### Density and volume per atom of crystals that contain oxygen

We calculate the density and volume per atom of 8 crystals that contain oxygen with CHGNet 0.3.0, running the chgnet package, and collect the results in this table. The formula alone fixes the mean atomic mass, so this column is not a calculated result.

```
crystal	density (g/cm³)	mean atomic mass (u)	volume per atom (Å³)
Al3GaO6 (R-3)	4.238	25	9.7
Cu3O4 (Fd-3m)	5.888	36	10.3
Fe3O4 (Fd-3m)	4.950	33	11.1
Na2TaOsO6 (R-3)	7.190	51	11.9
La2CrSnO6 (P4/mmm)	6.777	54	13.3
BaCaSn2O6 (P4/mmm)	6.021	51	14.1
BaBiO3 (R-3)	7.608	79	17.2
Hf2GeO6 (C222)	4.423	58	21.9
```

The data show a tendency for the volume per atom to follow the mean atomic mass, so crystals with a higher mean atomic mass mostly show a larger volume per atom. Cu3O4 breaks the pattern relative to Fe3O4. Its mean atomic mass is higher (36 u against 33 u), while its volume per atom is smaller (10.3 Å³ against 11.1 Å³). The volume per atom ranges from 9.7 Å³ for Al3GaO6 to 21.9 Å³ for Hf2GeO6.